For 11 crystals that contain lead, the table gives the elastic constant C44 and maximum zone-centre phonon frequency without LO shift. The calculations used PBE as implemented in the unnamed code.

| crystal | C44 (GPa) | max. phonon at Γ, no LO shift (cm⁻¹) |
|---|---|---|
| Al2SnPbO6 (P4/mmm) | 5 | 797.1 |
| ScPb2SbO6 (P4/mmm) | 76 | 742.9 |
| TiSnPb2O6 (P4mm) | 24 | 728.2 |
| Ba2TiPbO6 (Fm-3m) | 77 | 693.3 |
| SrGe2PbO6 (P4/mmm) | 135 | 634.6 |
| Mg2PbSe2S (P-3m1) | 38 | 297.9 |
| Ge3Pb (P-4m2) | 32 | 224.5 |
| Pb4TeSeS2 (R3m) | 40 | 210.7 |
| SrPbCl4 (R-3m) | 18 | 171.8 |
| MoPb2 (P6_222) | 40 | 150.2 |
| SnPb6Se7 (I4/mmm) | 17 | 143.0 |

The elastic constant C44 is highest for SrGe2PbO6 and lowest for Al2SnPbO6. In this set, the maximum zone-centre phonon frequency without LO shift does not follow the elastic constant C44 in any clear way. Averaged over the 3 crystals that contain tin, the elastic constant C44 is 15 GPa. The other crystals average 57 GPa.